Listed in the table are the minimum direct gaps of 11 crystals that contain nitrogen, computed with WC using the SIESTA code. Keep in mind that a different method, PBE, was used to relax the crystal structures before these calculations were done. The mean atomic mass was not obtained from the calculations but simply worked out from each formula.

| crystal | structure | minimum direct gap (eV) | mean atomic mass (u) |
|---|---|---|---|
| AlIn2N3 | P-3m1 | 0.99 | 49.8 |
| AlGaIn2N4 | Pm | 0.83 | 47.8 |
| Al2GaSbN2 | P2_1 | 1.09 | 45.6 |
| YAlInN3 | P2_1 | 2.16 | 45.5 |
| YAlGaN3 | P2_1 | 2.48 | 37.9 |
| Al2GaAsN2 | P2_1 | 2.01 | 37.8 |
| Sc2AlInN4 | P2/m | 1.43 | 36.0 |
| Mg2SiSnN4 | I-4 | 2.41 | 31.4 |
| Al2GaPN2 | P2_1 | 2.59 | 30.4 |
| YAlBN3 | P2_1 | 1.64 | 28.1 |
| ZrSi5N8 | I-4 | 3.27 | 24.6 |

A larger minimum direct gap and a lower mean atomic mass tend to go together in these crystals, even if not every crystal fits the pattern. Look at YAlGaN3 and YAlBN3 to see that the rule is not strict: YAlGaN3 has a larger minimum direct gap (2.48 eV against 1.64 eV), but a higher mean atomic mass (37.9 u against 28.1 u). Compare Al2GaPN2 2.59 eV, Al2GaAsN2 2.01 eV, Al2GaSbN2 1.09 eV. These crystals differ in one element only, taken from successive periods of the same group, and each step down brings a fall in minimum direct gap.